Energy above the bulk, ionisation energy and minimum direct gap of sheets that contain bismuth: calculated values

Calculated values of the energy above the bulk, ionisation energy and minimum direct gap are reported here for 7 sheets that contain bismuth. All calculations were carried out in GPAW 26.7.0 at the r2SCAN+D3(BJ) level.

```
crystal              form  energy above the bulk (J/m²)  ionisation energy (eV)  minimum direct gap (eV)
Bi2Se3           2 layers                         0.312                   5.849                     0.84
BiSb5Te9     single layer                         0.315                   5.127                     1.03
Bi2S3            3 layers                         0.298                   6.303                     1.05
Bi2S2O           2 layers                         0.612                   5.064                     0.89
Bi2Sb2Te5Se  single layer                         0.301                   5.329                     1.16
BiIO             2 layers                         0.275                   6.590                     2.28
BiSbI6           3 layers                         0.176                   6.289                     2.31
```

Crystals with a higher energy above the bulk tend to have a lower ionisation energy. Against the trend, a higher energy above the bulk is found for Bi2Se3 than for Bi2Sb2Te5Se (0.312 J/m² and 0.301 J/m²), whereas the ionisation energy of Bi2Se3 is higher: 5.849 eV, compared with 5.329 eV. The highest ionisation energy in the table is found for BiIO (6.590 eV), the lowest for Bi2S2O (5.064 eV).